**Crystals of three elements compared by volume per atom, formation energy and net spin moment per atom**

Here are 9 crystals of three elements with their volume per atom, formation energy and net spin moment per atom, all calculated with PBE+U in VASP 6.6.1.

```
crystal            volume per atom (Å³)  formation energy (eV/atom)  net moment per atom (μB)
ScMn2O4 (Imma)                     12.2                      −2.696                      0.00
HfVF7 (P2_1)                       14.7                      −3.696                      0.22
Cr5Fe3O14 (P31m)                   15.5                      −1.557                      0.91
FeHgF5 (C2/c)                      15.7                      −2.243                      0.00
Mn2Se3O9 (P6_3/m)                  16.1                      −1.484                      0.57
EuZn4Co (Pmma)                     18.2                      −0.131                      1.18
K5MnO4 (Pmn2_1)                    19.8                      −1.573                      0.40
Eu5Zn2Ga7 (Cmcm)                   24.1                      −0.457                      2.55
Eu2AgGe3 (Fddd)                    25.2                      −0.529                      2.37
```

The formation energy and the net spin moment per atom mostly go together. A higher formation energy usually comes with a larger net spin moment per atom. FeHgF5 and HfVF7 go against this: FeHgF5 has the higher formation energy (−2.243 eV/atom against −3.696 eV/atom), yet its net spin moment per atom is smaller, 0.00 μB against 0.22 μB. The mean net spin moment per atom is 2.03 μB among the crystals that contain europium (there are 3) and 0.35 μB among the others.